**Table of crystals that contain lithium with formation energy and elastic constant C11**

We calculated the formation energy and elastic constant C11 of 17 crystals that contain lithium. The method was PET-OMAD-S. The calculations ran in UPET.

```
crystal                formation energy (eV/atom)  C11 (GPa)
LiAlPBr (R3m)                             -0.2313         34
KLi3H8N4 (I-4)                            -0.5286         34
Li2Pb5 (P4/mbm)                           -0.1235         35
Li2AgBi (Heusler)                         -0.3489         40
Li2HgSn (F-43m)                           -0.3883         42
CaLi3GaTe4 (P-43m)                        -0.7282         54
LiPtRhBi (F-43m)                          -0.2311         58
Li3Bi (P6_3/mmc)                          -0.5542         63
LiBe2CdGe (P4/nmm)                         0.2288         65
LiAlSn (half-Heusler)                     -0.1862         73
Li3In2 (R-3m)                             -0.3325         78
Li2S (antifluorite)                       -1.3649         79
LiBe2GeSn (P4/nmm)                         0.0556         86
LiAlS2 (R3m)                              -1.1455         92
LiCu2AgTe2 (P-3m1)                        -0.1601        100
Li2GaPt (F-43m)                           -0.6389        104
Li2ZnIr (F-43m)                           -0.1514        107
```

Sort the crystals by formation energy. The elastic constant C11 then follows no clear trend.